Table: minimum optical phonon frequency, mean nearest-neighbour distance and transverse speed of sound for crystals of four elements

I calculated the minimum optical phonon frequency, mean nearest-neighbour distance and transverse speed of sound of 10 crystals of four elements with PET-OMat-S in UPET 0.3.1. The results are in the table.

```
crystal,min. optical phonon at Γ (cm⁻¹),mean nearest-neighbour distance (Å),transverse speed of sound (km/s)
YInB2N4 (Cm),84,1.68,2.8
TiAl2BiO6 (R3),125,1.96,3.5
Ta3CrCN3 (Pm),164,2.16,4.0
Zr3Hf2NbN6 (P3m1),61,2.26,3.8
YSc2InN4 (P2/m),111,2.30,4.4
FeCoNi2Si8 (P4mm),100,2.31,3.2
GaIn2SbP2 (Imm2),60,2.50,2.5
VW3Si7Ge (Cm),98,2.60,4.1
Hf2TiTaSi4 (Pmmm),-26,2.62,2.3
CsRbSnCl6 (F-43m),24,2.76,1.2
```

- YSc2InN4 has the highest transverse speed of sound in the table (4.4 km/s). The lowest transverse speed of sound belongs to CsRbSnCl6 (1.2 km/s).
- On the whole, the minimum optical phonon frequency is higher where the transverse speed of sound is higher.
- Compare VW3Si7Ge with TiAl2BiO6: transverse speed of sound 4.1 km/s against 3.5 km/s, minimum optical phonon frequency 98 cm⁻¹ against 125 cm⁻¹. The transverse speed of sound of VW3Si7Ge is higher, and still its minimum optical phonon frequency is lower.
- For the 4 crystals that contain nitrogen, the transverse speed of sound averages 3.8 km/s. The remaining crystals average 2.8 km/s.

Read any negative phonon frequency in the table as imaginary. An imaginary frequency means the structure is not stable in this form.